## A table of linear thermal expansion coefficient at 300 K, elastic constant C12 and heat capacity at 300 K for crystals of the Cu3Au type that contain palladium

Using UPET at the PET-OMAD-S level, the linear thermal expansion coefficient at 300 K, elastic constant C12 and heat capacity at 300 K were worked out for 10 crystals of the Cu3Au type that contain palladium, as the table shows.

| crystal | linear thermal expansion at 300 K (×10⁻⁶/K) | C12 (GPa) | isobaric heat capacity at 300 K (J/(K·mol of atoms)) |
|---|---|---|---|
| YPd3 | 12.94 | 108 | 25 |
| TiPd3 | 12.44 | 140 | 24 |
| InPd3 | 14.40 | 143 | 25 |
| Pd3Pt | 11.40 | 202 | 25 |
| Cu3Pd | 13.92 | 146 | 24 |
| Pd3Pb | 15.77 | 116 | 25 |
| AuPd3 | 11.32 | 159 | 25 |
| ScPd3 | 9.97 | 120 | 24 |
| Pd3Sn | 12.88 | 136 | 25 |
| Au3Pd | 13.24 | 158 | 25 |

Across these crystals, the linear thermal expansion coefficient at 300 K and the elastic constant C12 appeared to vary independently.